### Current results on formation energy and elastic constant C11 for crystals of two elements

So far I have finished 16 crystals of two elements. The table shows their formation energy and elastic constant C11, all calculated with LDA in the unnamed plane-wave code.

| crystal | structure | formation energy (eV/atom) | C11 (GPa) |
|---|---|---|---|
| MoPb2 | P6_222 | 0.64 | 159.2 |
| GaAs | wurtzite | -0.31 | 141.2 |
| ThPt3 | Cu3Au type | -1.07 | 293.7 |
| ZnHg | P4/mmm | 0.09 | 79.2 |
| TaN | P-62m | -1.54 | 582.3 |
| ZnAg | P4/mmm | -0.07 | 134.7 |
| IrO2 | Pa-3 | -1.10 | 531.0 |
| Sc4C3 | R-3m | -0.34 | 182.1 |
| Zn2Si | antifluorite | 0.12 | 111.9 |
| Al3Cd | P-6m2 | 0.06 | 109.1 |
| InP | wurtzite | -0.21 | 119.4 |
| InAs | wurtzite | -0.19 | 99.5 |
| Al3Co | P4/mmm | -0.31 | 247.5 |
| MoSn2 | P6_222 | 0.10 | 251.0 |
| TiCu | WC type | 0.08 | 135.5 |
| TiPt3 | Cu3Au type | -0.90 | 410.0 |

Broadly, a crystal with a higher formation energy has a lower elastic constant C11 in these results. The trend does not hold for MoPb2 and InAs. Although the formation energy of MoPb2 is higher (0.64 eV/atom compared with -0.19 eV/atom), its elastic constant C11 of 159.2 GPa is higher than the 99.5 GPa of InAs.